# Crystals of two elements: volume per atom and density from calculations

What you see in the table are the volume per atom and density of 10 crystals of two elements, calculated with r2SCAN+D4 using VASP 6.6.1. The mean atomic mass is not a calculated result. It follows directly from the formula.

```
crystal             volume per atom (Å³)  density (g/cm³)  mean atomic mass (u)
BN (P6_3/mmc)                       8.91              2.3                    12
MgO (WC type)                       9.51              3.5                    20
BAs (CsCl type)                    12.38              5.8                    43
Zr3S2 (R32)                        20.10              5.6                    68
InAs (zinc blende)                 28.19              5.6                    95
CdSe (wurtzite)                    28.62              5.6                    96
NbRu (P4/mmm)                      15.72             10.2                    97
TaN (rock salt)                    10.62             15.2                    97
Ta2N (CdI2 type)                   13.34             15.6                   125
HgTe (Cmcm)                        28.89              9.4                   164
```

Roughly speaking, the crystals that have the higher density are also the ones with the higher mean atomic mass, though there are exceptions. BAs and InAs go against the trend. BAs has the higher density of the two (5.8 g/cm³ versus 5.6 g/cm³), but its mean atomic mass of 43 u is lower than the 95 u we get for InAs. TaN and HgTe break the pattern too. TaN has the higher density of the two (15.2 g/cm³ against 9.4 g/cm³), but its mean atomic mass of 97 u is lower than the 164 u of HgTe. Here HgTe has heavier atoms than TaN and is still less dense. The explanation is the volume: each atom of HgTe takes 28.89 Å³, each atom of TaN only 10.62 Å³. Density is mean atomic mass divided by volume per atom, so nothing else is needed. If you scan the density column, the top value belongs to Ta2N with 15.6 g/cm³ and the bottom value to BN with 2.3 g/cm³. If we split the table, the 3 crystals that contain nitrogen average 11.0 g/cm³ in density, and the others average 6.5 g/cm³.